**Crystals that contain tin: mean nearest-neighbour distance, formation energy and density**

This entry covers 7 crystals that contain tin. Their mean nearest-neighbour distance, formation energy and density come from LDA calculations run in VASP.

```
crystal            mean nearest-neighbour distance (Å)  formation energy (eV/atom)  density (g/cm³)
Al4SnC2 (R3m)                                   2.1334                      0.0807              4.0
Si4Ge3Sn (Pmm2)                                 2.4099                      0.0516              4.2
SnSiO4 (I-4m2)                                  1.8224                     −2.3958              5.3
SrCaSn2O6 (Pmma)                                2.1089                     −2.6305              6.1
WSnS4 (P-6m2)                                   2.4825                     −0.5165              6.3
SnPbTeSe (P4/mmm)                               3.0742                     −0.3510              7.5
Ni4AgAuSn4 (Pm)                                 2.5473                     −0.2357             10.4
```

- Of all the crystals listed, Ni4AgAuSn4 comes out with the highest density (10.4 g/cm³), while Al4SnC2 has the lowest (4.0 g/cm³).
- A higher density tends to come with a larger mean nearest-neighbour distance in this table.
- SnSiO4 does not fit this tendency. Its density is higher than that of Al4SnC2 (5.3 g/cm³ against 4.0 g/cm³), yet its mean nearest-neighbour distance is smaller (1.8224 Å against 2.1334 Å).